Listed are 18 crystals that contain oxygen with their mean nearest-neighbour distance and band gap, as calculated by vdW-DF-cx in SIESTA 5.4.2.

```
crystal              mean nearest-neighbour distance (Å)  band gap (eV)
Pb3SeO2 (I4/mmm)                                    2.57          0.000
Sr3SeO2 (I4/mmm)                                    2.57          2.342
La2SeO2 (P-3m1)                                     2.55          2.392
Bi2S2O (P4/nmm)                                     2.54          0.874
Ba3ZrSn2O9 (P4/mmm)                                 2.25          1.021
Ca2TaTlO6 (P4/mmm)                                  2.16          0.000
Ca2LuTaO6 (P4/mmm)                                  2.14          0.451
Ti2SnPb3O9 (P-3m1)                                  2.13          2.308
NaLiNbO2 (P3m1)                                     2.12          0.000
HfO2 (rutile)                                       2.08          3.826
NaNbO3 (R3c)                                        2.02          2.395
Li5TaO5 (C2/m)                                      2.00          3.734
Ti2NbWO8 (Immm)                                     1.98          0.000
Mg2Co3O5 (I-4m2)                                    1.94          0.000
CrFe2O4 (Imma)                                      1.93          0.000
LiNbO3 (R3c)                                        1.93          3.332
WO3 (P6/mmm)                                        1.91          0.477
ScBO3 (R-3c)                                        1.54          4.336
```

No clear relation between the band gap and the mean nearest-neighbour distance is found in this table.